### Crystals of four elements, computed Poisson's ratio, minimum optical phonon frequency, maximum zone-centre phonon frequency without LO shift and formation energy

This table holds calculated Poisson's ratio, minimum optical phonon frequency, maximum zone-centre phonon frequency without LO shift and formation energy for 10 crystals of four elements. The calculations used PBEsol as implemented in VASP.

```
crystal                Poisson's ratio  min. optical phonon at Γ (cm⁻¹)  max. phonon at Γ, no LO shift (cm⁻¹)  formation energy (eV/atom)
Zn2Cd4Te5Se (Pmm2)               0.336                             28.6                                   187                     -0.4033
ZnSiBiSb (I2_12_12_1)            0.287                             40.8                                   319                      0.1555
Zn3CdTe3Se (P3m1)                0.319                             26.5                                   200                     -0.4085
Cu2HgSiS4 (I-42m)                0.340                             44.2                                   500                     -0.4399
YSc2AlN4 (Cm)                    0.228                            178.6                                   643                     -1.7364
Pt2GeCO2 (Pc)                    0.311                             76.0                                  1121                     -0.4246
Hf2SiGeO8 (P2/m)                 0.280                             95.2                                   858                     -2.8512
AlGa2P2N (Cm)                    0.261                            109.6                                   661                     -0.4637
Mg3Zn2CdS6 (P3m1)                0.353                             29.2                                   403                     -1.0616
SnPb4Se3S2 (R-3m)                0.263                             34.0                                   221                     -0.5231
```

For YSc2AlN4 the minimum optical phonon frequency is 178.6 cm⁻¹, the highest minimum optical phonon frequency listed. For Zn3CdTe3Se it is 26.5 cm⁻¹, the lowest minimum optical phonon frequency listed. In most cases, the minimum optical phonon frequency is higher where the maximum zone-centre phonon frequency without LO shift is higher.

Pt2GeCO2 has a higher maximum zone-centre phonon frequency without LO shift than YSc2AlN4 (1121 cm⁻¹ against 643 cm⁻¹). Its minimum optical phonon frequency is nevertheless lower: 76.0 cm⁻¹ against 178.6 cm⁻¹. The mean minimum optical phonon frequency is 31.3 cm⁻¹ among the 4 crystals that contain zinc and 89.6 cm⁻¹ among the others.